### Computed elastic constant C13, Poisson's ratio, density and longitudinal speed of sound, crystals that contain nitrogen

Below are elastic constant C13, Poisson's ratio, density and longitudinal speed of sound of 12 crystals that contain nitrogen. All values come from SevenNet-l3i5 calculations run in SevenNet.

```
crystal    structure  C13 (GPa)  Poisson's ratio  density (g/cm³)  longitudinal speed of sound (km/s)
Y3GaInN5         R3m        108           0.3333            6.449                                6.48
AlBN2            R3m        117           0.3264            3.259                               10.86
Zr2NbCN2        I4mm        143           0.2924            7.191                                7.64
ZrHf2TiN4       P4mm        151           0.2957           10.036                                6.51
HfTi4CrN6       P3m1        156           0.3312            7.138                                6.89
CrWMoN3          R32        165           0.3153           10.659                                6.78
TiCr4CN4        P3m1        174           0.3146            6.255                                9.22
ZrHf4CN4         R3m        183           0.2854           12.101                                5.98
ZrNbCN          P3m1        185           0.2868            7.301                                7.98
HfTi2N3        P-3m1        193           0.2894            8.461                                7.23
TaNb2CN2       P-6m2        209           0.2985            9.983                                7.28
VW4N5           I4/m        263           0.4202           14.070                                5.04
```

Crystals with a higher density mostly have a lower longitudinal speed of sound. The comparison between TaNb2CN2 and Y3GaInN5 breaks the pattern. The density is 9.983 g/cm³ for TaNb2CN2 and 6.449 g/cm³ for Y3GaInN5, but the longitudinal speed of sound of TaNb2CN2, 7.28 km/s, is higher than the 6.48 km/s found for Y3GaInN5. Of all entries, VW4N5 has the highest density at 14.070 g/cm³, while AlBN2 has the lowest at 3.259 g/cm³.